**Maximum shift of a host atom and gap between filled and empty levels for a set of point defects in crystals that contain tellurium**

This table collects calculated maximum shift of a host atom and gap between filled and empty levels for 8 point defects in crystals that contain tellurium. The calculations were carried out in the unnamed code with r2SCAN.

| crystal | crystal structure | defect | max. shift of a host atom (Å) | gap between filled and empty levels (eV) |
|---|---|---|---|---|
| In2SnTe | I-42d | Sn-on-Te antisite, cell of 32 atoms | 0.136 | 0.000 |
| GeSn4Te5 | R-3m | Sn-on-Te antisite (site 1 of 3), cell of 30 atoms | 0.160 | 0.000 |
| Pb3TeSeS | P3m1 | Se-on-Pb antisite (next to 3 S and 3 Se), cell of 24 atoms | 0.186 | 0.767 |
| ZnCd2Hg3Te3S3 | Cm | Te-on-Hg antisite (site 2 of 2), cell of 36 atoms | 0.236 | 0.120 |
| CdAg2GeTe4 | I-4 | Ag vacancy (site 1 of 2), cell of 31 atoms | 0.277 | 0.000 |
| Ga2Ag2Te3S | C2 | S-on-Te antisite (site 1 of 2), cell of 32 atoms | 0.293 | 0.884 |
| Zn5TeSe3S | Imm2 | Se vacancy (site 2 of 3), cell of 29 atoms | 0.757 | 1.804 |
| MgTe | NiAs type | Te interstitial, cell of 49 atoms | 1.295 | 1.662 |

In most cases a larger maximum shift of a host atom goes with a larger gap between filled and empty levels. The Ag vacancy in CdAg2GeTe4 and the Se-on-Pb antisite in Pb3TeSeS are a case where the tendency fails, since the Ag vacancy in CdAg2GeTe4 has the larger maximum shift of a host atom (0.277 Å compared with 0.186 Å) but a gap between filled and empty levels that is smaller (0.000 eV compared with 0.767 eV).